This brief records the maximum atomic spin moment, density of states near the Fermi level and substitution energy calculated for 10 point defects in crystals that contain nickel. All values came from PBEsol calculations run in VASP.

```
crystal   crystal structure                      defect  max. spin moment of an atom (μB)  DOS within 0.4 eV of the Fermi level (states/eV per atom)  substitution energy (eV)
NiCuS2                 P3m1  Mn-doped, cell of 36 atoms                              3.01                                                       0.48                     -0.24
FeNi                   R-3m  Pd-doped, cell of 32 atoms                              2.50                                                       1.07                      0.20
FeCoNi                 I4mm  Mn-doped, cell of 27 atoms                              2.91                                                       1.10                      0.20
AlCo2Ni              I4/mmm  Pt-doped, cell of 32 atoms                              1.15                                                       1.17                     -0.31
LaNi2As2             P4/nmm  Cr-doped, cell of 30 atoms                              2.38                                                       0.51                      1.15
FeCo2Ni              P4/mmm  Ga-doped, cell of 32 atoms                              2.57                                                       1.05                     -0.56
FeNi3                I4/mmm  Ga-doped, cell of 32 atoms                              2.74                                                       1.00                     -0.85
Ni7Cu                 Fm-3m  Al-doped, cell of 32 atoms                              0.49                                                       1.40                     -1.60
CoNiSi         half-Heusler  Bi-doped, cell of 24 atoms                              1.25                                                       1.29                      1.98
Fe8Co3Ni              Pm-3m  As-doped, cell of 24 atoms                              2.71                                                       0.90                     -1.65
```

In this set, the maximum atomic spin moment did not follow the substitution energy in any clear way. Bi-doped CoNiSi had the highest substitution energy, at 1.98 eV, and As-doped Fe8Co3Ni the lowest, at -1.65 eV. All defects were treated as neutral. Defect energies were computed for atoms exchanged with the pure elements.